### Computed minimum direct gap and effective electron mass for a set of crystals that contain oxygen

We compute the minimum direct gap and effective electron mass of 10 crystals that contain oxygen with PBE, using CP2K 2026.2, and collect the results in the table below. A preceding relaxation with PBEsol provides the crystal structures used here. The mean atomic mass column reflects the composition only and is not a result of the calculations.

| crystal | structure | minimum direct gap (eV) | electron mass (mₑ) | mean atomic mass (u) |
|---|---|---|---|---|
| CdSnO3 | R3c | 0.78 | 0.1 | 56 |
| Ba3HfPb2O9 | Amm2 | 0.68 | 0.2 | 77 |
| Zn3TeO6 | R3 | 1.17 | 0.2 | 42 |
| HfSiGe2O8 | Cmmm | 2.30 | 0.3 | 40 |
| Pt2GeCO2 | Pc | 0.71 | 0.4 | 84 |
| Na4TeO5 | P-1 | 2.15 | 0.4 | 30 |
| LuH3O3 | P6_3 | 4.27 | 0.5 | 32 |
| La2ScGaO6 | P4/mmm | 2.78 | 0.5 | 49 |
| TaCuO3 | Cmcm | 1.25 | 1.6 | 58 |
| Li4Ti2SiGeO10 | P-4m2 | 3.80 | 2.4 | 21 |

A larger effective electron mass mostly goes with a larger minimum direct gap in this set. One exception is Pt2GeCO2: its effective electron mass is larger than that of Zn3TeO6 (0.4 mₑ against 0.2 mₑ), yet its minimum direct gap is smaller (0.71 eV against 1.17 eV).